Point defects in crystals that contain silicon: gap between filled and empty levels and maximum atomic spin moment

This table covers 15 point defects in crystals that contain silicon. For each one it gives the gap between filled and empty levels and maximum atomic spin moment. We calculated these with HISS, using the unnamed code.

```
crystal,crystal structure,defect,gap between filled and empty levels (eV),max. spin moment of an atom (μB)
BaSi2,Pnma,"Mn-doped, cell of 24 atoms",0.7,4.49
BeAg2SiS4,I-4,"Sb-doped, cell of 40 atoms",1.0,0.14
Si,Cmcm,"Mo-doped, cell of 36 atoms",1.0,1.66
Mg2SiO4,P-3m1,"Ga-doped, cell of 42 atoms",1.0,0.31
SiC,P6_3mc,"W-doped, cell of 32 atoms",1.3,0.98
CaSiO3,cubic perovskite,"Bi-doped, cell of 40 atoms",1.3,0.26
Si3N4,P6_3/m,"Au-doped, cell of 42 atoms",1.8,0.27
In2Si2O7,C2/m,"Hg-doped, cell of 33 atoms",1.9,0.31
CdSiSnO5,C2/c,"In-doped, cell of 32 atoms",2.0,0.46
CdSiP2,I-42d,"Fe-doped, cell of 40 atoms",2.1,3.57
SiO2,I-42d,"Br-doped, cell of 24 atoms",2.3,0.09
Si2N2O,Cmc2_1,"Co-doped, cell of 40 atoms",2.4,3.01
Y2Si2O7,P2_1/m,"Bi-doped, cell of 44 atoms",2.4,0.24
MgSiO3,Cmcm,"B-doped, cell of 60 atoms",3.2,0.72
HfSiO4,I4_1/amd,12.5% V,4.7,0.95
```

Looking at the gap between filled and empty levels and the maximum atomic spin moment together, we find no clear relation between them. Of all the crystals, HfSiO4 with 12.5% V has the largest gap between filled and empty levels (4.7 eV). Mn-doped BaSi2 has the smallest gap between filled and empty levels (0.7 eV).